For 10 crystals of space group R3m we computed the density and volume per atom at the MACE-MPA-0 level in MACE. The results are given in the following table. The mean atomic mass needs no calculation of this kind, since the formula fixes it.

| crystal | mean atomic mass (u) | density (g/cm³) | volume per atom (Å³) |
|---|---|---|---|
| TiCrSiC | 34.99 | 4.9 | 11.84 |
| SrZrO3 | 45.37 | 5.1 | 14.86 |
| Ni2MoSi3 | 49.60 | 5.9 | 13.89 |
| MgHfTiPbO6 | 55.39 | 6.9 | 13.36 |
| TiTaVC | 72.94 | 8.7 | 13.92 |
| TaNi3CuW | 100.74 | 13.2 | 12.69 |
| Al2Ga3Bi2Sb3 | 104.64 | 5.6 | 31.18 |
| RbYb2TlSe2S2 | 107.25 | 6.4 | 27.94 |
| CdHg4TeS4 | 117.06 | 6.7 | 28.84 |
| Pb5TeSeS3 | 133.88 | 7.6 | 29.38 |

There is a tendency for a higher mean atomic mass to come with a larger volume per atom, with some exceptions. One exception is TaNi3CuW compared with SrZrO3: TaNi3CuW has the higher mean atomic mass of the two (100.74 u against 45.37 u), yet its volume per atom is smaller (12.69 Å³ against 14.86 Å³). The 3 crystals that contain sulfur have a mean volume per atom of 28.72 Å³, compared with 15.96 Å³ for the others. Of all the crystals listed, Al2Ga3Bi2Sb3 has the largest volume per atom at 31.18 Å³, while TiCrSiC has the smallest at 11.84 Å³.